Selenium-doped crystals and their maximum gap near the Fermi level, change in volume per atom and distance to the site's neighbours

VASP 6.6.1 was used with r2SCAN for all entries. The table holds maximum gap near the Fermi level, change in volume per atom and distance to the site's neighbours. It covers 12 selenium-doped crystals.

```
crystal       crystal structure                      defect  max. gap near the Fermi level (eV)  change in volume (%)  mean distance to neighbours (Å)
CsClO3                      R3m  Se-doped, cell of 35 atoms                               4.534                   0.9                           1.6690
B5As2P3                    Imm2  Se-doped, cell of 30 atoms                               1.111                   1.3                           2.1221
KFeCl4                   P2_1/c  Se-doped, cell of 24 atoms                               0.873                  -0.1                           2.2845
Ga4InN5                     I-4  Se-doped, cell of 30 atoms                               1.230                   6.0                           2.3809
ZnGaPS                      R3m  Se-doped, cell of 28 atoms                               2.257                   1.0                           2.4548
ScAlGa2In2N6                 Cm  Se-doped, cell of 36 atoms                               1.487                   4.0                           2.5447
AlGa2As2P                  Imm2  Se-doped, cell of 30 atoms                               1.728                   0.5                           2.5511
HgCdTe2                   P-4m2  Se-doped, cell of 32 atoms                               0.240                  -1.2                           2.7067
ZrHfSn2S8                  C2/m  Se-doped, cell of 24 atoms                               0.597                   0.8                           2.7069
In3AsP2                    Pmm2  Se-doped, cell of 24 atoms                               0.472                   2.5                           2.7400
Na4AgCl5                   Immm  Se-doped, cell of 30 atoms                               2.562                   0.4                           2.7825
PbClF                    P4/nmm  Se-doped, cell of 24 atoms                               2.343                   1.2                           3.3316
```

The change in volume per atom and the distance to the site's neighbours show no clear relation in this table. The top value of the distance to the site's neighbours belongs to Se-doped PbClF: 3.3316 Å. The bottom value belongs to Se-doped CsClO3: 1.6690 Å.